Results for crystals of space group Cc: band gap and formation energy

This table holds calculated band gap and formation energy for 16 crystals of space group Cc. The method was PBE, run in CP2K. The mean atomic mass was worked out from the formula. The calculations did not produce it.

\begin{tabular}{lrrr}
\hline
crystal & band gap (eV) & formation energy (eV/atom) & mean atomic mass (u) \\
\hline
Si3Ge & 0.00 & 0.1766 & 39.2 \\
W2CO & 0.00 & -0.2966 & 98.9 \\
GaIn2Sb3 & 0.00 & -0.1293 & 110.8 \\
GaSbTe3 & 0.61 & -0.1556 & 114.9 \\
GaInTe3 & 0.84 & -0.4198 & 113.5 \\
Ga2CdO4 & 0.85 & -1.4888 & 45.1 \\
SbPO5 & 1.24 & -1.2006 & 33.2 \\
Au2SiS3 & 1.41 & -0.3153 & 86.4 \\
ZrTiN2O & 1.66 & -1.9738 & 36.6 \\
BiPO5 & 2.07 & -1.3632 & 45.7 \\
ScAlInN3 & 2.32 & -0.9718 & 38.1 \\
Hf2SiN4 & 2.33 & -1.4084 & 63.0 \\
AsPO5 & 2.56 & -1.3094 & 26.6 \\
ScBSO2 & 3.05 & -2.3321 & 24.0 \\
Lu4NbGaO10 & 3.44 & -3.0332 & 63.9 \\
Lu4NbAlO10 & 3.47 & -3.2096 & 61.2 \\
\hline
\end{tabular}

The formation energy is highest for Si3Ge and lowest for Lu4NbAlO10. The values are 0.1766 eV/atom and -3.2096 eV/atom. In most pairs of crystals, the one with the higher formation energy has the smaller band gap. ScAlInN3 and Ga2CdO4 break the tendency. With -0.9718 eV/atom, the formation energy of ScAlInN3 is higher than the -1.4888 eV/atom of Ga2CdO4. Its band gap, 2.32 eV, is larger than the 0.85 eV of Ga2CdO4.